Calculated minimum direct gaps of crystals that contain scandium

Below are 21 crystals that contain scandium with their minimum direct gaps. The values come from WC calculations in FLEUR. Before these calculations, the structures were relaxed with PBEsol. The mean atomic mass needs no calculation beyond the formula itself.

```
crystal             minimum direct gap (eV)  mean atomic mass (u)
Y2ScAlO6 (R3)                         4.670                 34.57
La2ScAlO6 (R-3)                       4.385                 44.58
ScInO3 (R3)                           3.122                 41.55
YScAl2O6 (I-42m)                      3.016                 28.38
ScInO3 (R3c)                          2.822                 41.55
ScTaO4 (Cmmm)                         2.597                 48.32
LiScS2 (R-3m)                         2.367                 29.00
CuScO2 (P6_3/mmc)                     2.324                 35.12
ScInN2 (P-4m2)                        1.929                 46.95
ScAl2InN4 (P2/m)                      1.897                 33.72
Cs2ScCuCl6 (P-3m1)                    1.757                 58.70
Sc5InN6 (C2/m)                        1.495                 35.30
ScCuS2 (P3m1)                         1.480                 43.16
Sc2AlInN4 (P2/m)                      1.464                 35.97
ScBiO3 (P3m1)                         1.355                 60.39
Sc4AlInN6 (Cm)                        1.343                 33.81
Sc3AlIn2N6 (P3m1)                     1.203                 39.63
Sc2AlGaN4 (Pmmm)                      0.749                 30.33
ScIn2N3 (P3m1)                        0.703                 52.77
Y6ScInN8 (C2/m)                       0.683                 50.33
Sc2GaInN4 (Pmmm)                      0.297                 41.31
```

The minimum direct gap ranges from 0.297 eV for Sc2GaInN4 to 4.670 eV for Y2ScAlO6. The mean atomic mass does not follow the minimum direct gap in any evident way in these data. Crystals that contain oxygen (8 of them) have an average minimum direct gap of 3.036 eV, and the others one of 1.336 eV.